We calculate the change in volume per atom and distance to the site's neighbours of 11 point defects in crystals that contain aluminium with PET-MAD-S 1.6 in UPET and collect the values in the table below.

```
crystal,crystal structure,defect,change in volume (%),mean distance to neighbours (Å)
AlAg,WC type,12.5% Pd,-1.7,2.813
Al4BSbAs4,Cm,25% Zn,-1.3,2.446
TiTaAl4,Imma,"Ge-doped, cell of 24 atoms",-0.2,2.800
Ti2Al9Ni2Cu2,P3m1,16.7% Co,-0.1,2.608
AlGa7As8,Cm,6.25% Ge,0.1,2.400
AlRu,P4/mmm,"25% Ga, +3% biaxial strain in the (001) plane",0.1,2.784
Al2Cu,I4/mcm,25% Li,0.8,2.936
BaAl4,I4/mmm,"In-doped, −1.5% biaxial strain in the (001) plane, cell of 25 atoms",0.9,2.789
AlIn2P3,P3m1,"As-doped, cell of 24 atoms",0.9,2.588
AlInSbAs,Pmm2,"Cd-doped, cell of 32 atoms",1.0,2.710
Ti2AlCu,P4/mmm,25% Pb,4.0,2.927
```

Al2Cu with 25% Li has the largest distance to the site's neighbours in the table, 2.936 Å, and AlGa7As8 with 6.25% Ge the smallest, 2.400 Å. Across these crystals, the change in volume per atom does not follow the distance to the site's neighbours in any clear way.